For 10 crystals that contain nitrogen, the volume per atom and maximum zone-centre phonon frequency without LO shift were calculated with PET-OMat-S, using UPET. The results are given in the following table.

\begin{tabular}{lrrr}
\hline
crystal & structure & volume per atom (Å³) & max. phonon at Γ, no LO shift (cm⁻¹) \\
\hline
GeSn5N8 & Pm & 16.14 & 777.45 \\
Al4PN3 & R3m & 12.62 & 728.72 \\
Al2N & I4\_1/amd & 11.44 & 692.40 \\
Ta2NbRuN4 & Pmm2 & 10.82 & 634.58 \\
AlGa2SbN2 & P3m1 & 17.97 & 628.91 \\
Y3Sc3AlN7 & R3m & 12.44 & 615.06 \\
Al4SbPN2 & Pmm2 & 16.49 & 569.76 \\
TiNbVN3 & P3m1 & 9.86 & 567.51 \\
ZrHf4NbN6 & P3m1 & 11.63 & 533.36 \\
HgIr3N & Pm-3m & 14.47 & 197.65 \\
\hline
\end{tabular}

No clear connection between the maximum zone-centre phonon frequency without LO shift and the volume per atom is apparent in these data. Of all entries, GeSn5N8 has the highest maximum zone-centre phonon frequency without LO shift (777.45 cm⁻¹) and HgIr3N the lowest (197.65 cm⁻¹). The maximum zone-centre phonon frequency without LO shift of Al4SbPN2 is 569.76 cm⁻¹ and that of TiNbVN3 is 567.51 cm⁻¹, almost equal. Their volume per atom, however, differs clearly: 16.49 Å³ against 9.86 Å³.